**Data for single layers: minimum direct gap and mean nearest-neighbour distance**

Below are 10 single layers with their minimum direct gap and mean nearest-neighbour distance. All values are calculated, with PBE in GPAW.

| crystal | minimum direct gap (eV) | mean nearest-neighbour distance (Å) |
|---|---|---|
| InSnBiTe4 | 0.66 | 3.06 |
| Bi4Te3Se2S | 1.19 | 2.99 |
| Bi4Te2Se3S | 1.13 | 2.94 |
| HfSe2 | 1.49 | 2.69 |
| Ge5Pb3Se5S3 | 1.10 | 2.58 |
| Al2Ge2S5 | 1.09 | 2.52 |
| SiSn2S6 | 1.44 | 2.41 |
| Zn3GeTeSe2S | 1.34 | 2.41 |
| MgBeCl4 | 5.87 | 2.34 |
| V2Sn3O8 | 2.15 | 1.82 |

Of the crystals listed, InSnBiTe4 has the largest mean nearest-neighbour distance (3.06 Å) and V2Sn3O8 the smallest mean nearest-neighbour distance (1.82 Å). Where the minimum direct gap is larger, the mean nearest-neighbour distance tends to be smaller. The tendency does not hold for Bi4Te3Se2S and Al2Ge2S5. The minimum direct gap of Bi4Te3Se2S is larger (1.19 eV against 1.09 eV), but its mean nearest-neighbour distance (2.99 Å) is larger than that of Al2Ge2S5 (2.52 Å).